Each of the 17 crystals of space group R3m that contain lead below appears with its density, density of states near the Fermi level and mean nearest-neighbour distance, computed with r2SCAN in VASP.

```
crystal,density (g/cm³),DOS within 0.2 eV of the Fermi level (states/eV per atom),mean nearest-neighbour distance (Å)
Si4Pb,4.479,0.105,2.41
Si3Ge3PbC,5.396,0.135,2.20
Ge5Sn2Pb,5.979,0.139,2.59
SiSn2Pb,6.004,0.089,2.69
Si3Ge3Pb2C2,6.143,0.181,2.19
ZrPbPI,6.346,0.610,2.80
Ge2SnPb,6.460,0.079,2.68
Ge3Sn2Pb2C,6.762,0.146,2.51
Ge4SnPb4C,7.239,0.192,2.58
GePb,7.246,0.206,2.67
SiSn2Pb5,7.255,0.202,2.83
GeSnPbC,7.503,0.411,2.36
SiPb3,7.514,0.224,2.78
ZrNbPb2O6,8.200,0.384,2.14
TiNbPb2O6,8.407,0.263,2.12
Ge2SnPb5C2,8.549,0.375,2.56
PtPbTeS,9.529,0.392,2.70
```

In general, a higher density goes with a higher density of states near the Fermi level in this table, though not in every case. For SiPb3 and ZrPbPI, the tendency is reversed. Although SiPb3 has the higher density (7.514 g/cm³ against 6.346 g/cm³), its density of states near the Fermi level of 0.224 states/eV per atom is lower than that of ZrPbPI, 0.610 states/eV per atom. A close match in density does not mean a close match in density of states near the Fermi level: ZrPbPI and Ge2SnPb have 6.346 g/cm³ and 6.460 g/cm³, but 0.610 states/eV per atom and 0.079 states/eV per atom. Among these crystals, the highest density of states near the Fermi level belongs to ZrPbPI, at 0.610 states/eV per atom, and the lowest to Ge2SnPb, at 0.079 states/eV per atom.